**Table of formation energy and effective hole mass for crystals that contain magnesium**

These are my PBE results from CP2K for 10 crystals that contain magnesium, listing the formation energy and effective hole mass of each.

```
crystal,structure,formation energy (eV/atom),hole mass (mₑ)
Mg2GeO4,P-3m1,-2.146,2.61
Mg4TeSe2S,I-42m,-1.141,0.55
MgZn7O8,Pm,-1.554,0.55
MgS,rock salt,-1.425,0.50
MgZn3CdO5,Cm,-1.545,0.48
MgZn2CdO4,P3m1,-1.560,0.46
MgZn4CdSe2S4,C222,-0.834,0.35
MgZnSe2,P3m1,-0.944,0.34
MgZn2Cd3O6,C2,-1.329,0.22
MgPb4Te2Se3,Cm,-0.574,0.18
```

Of all the entries, MgPb4Te2Se3 comes out with the highest formation energy (−0.574 eV/atom), while the lowest formation energy belongs to Mg2GeO4 (−2.146 eV/atom). In general, the formation energy goes down as the effective hole mass goes up. Where the effective hole mass is larger, the formation energy tends to be lower. I'd point to Mg4TeSe2S and MgZn2CdO4 as one exception. The effective hole mass is 0.55 mₑ for Mg4TeSe2S and 0.46 mₑ for MgZn2CdO4, while the formation energy is −1.141 eV/atom for Mg4TeSe2S and −1.560 eV/atom for MgZn2CdO4, so the formation energy of Mg4TeSe2S is higher despite its larger effective hole mass. I get a mean formation energy of −0.873 eV/atom for the 4 crystals that contain selenium and −1.593 eV/atom for all others.